Calculated band gap and mean nearest-neighbour distance of sheets that contain gallium

Values of band gap and mean nearest-neighbour distance are given for 9 sheets that contain gallium. All were obtained from PBE calculations performed with the unnamed plane-wave code.

```
crystal         band gap (eV)  mean nearest-neighbour distance (Å)
Al4Ga2Se3S3             2.129                                 2.39
Ga2SeS                  2.014                                 2.43
Al3Ga5Te2Se2S4          1.681                                 2.40
AlGaTeSe                1.663                                 2.54
AlGa7Te2Se2S4           1.513                                 2.41
AlGa5Te3Se3             1.403                                 2.54
Ga2Bi2Te2SeS3           0.258                                 2.64
Ga4Te3Se2S              0.178                                 2.50
Ga2Sb2Te3SeS2           0.000                                 2.68
```

A larger mean nearest-neighbour distance tends to accompany a smaller band gap, though not in every case. AlGaTeSe departs from this tendency: its mean nearest-neighbour distance is larger than that of Ga4Te3Se2S (2.54 Å against 2.50 Å), yet its band gap is larger (1.663 eV against 0.178 eV). The band gap is largest for Al4Ga2Se3S3, at 2.129 eV, and smallest for Ga2Sb2Te3SeS2, at 0.000 eV.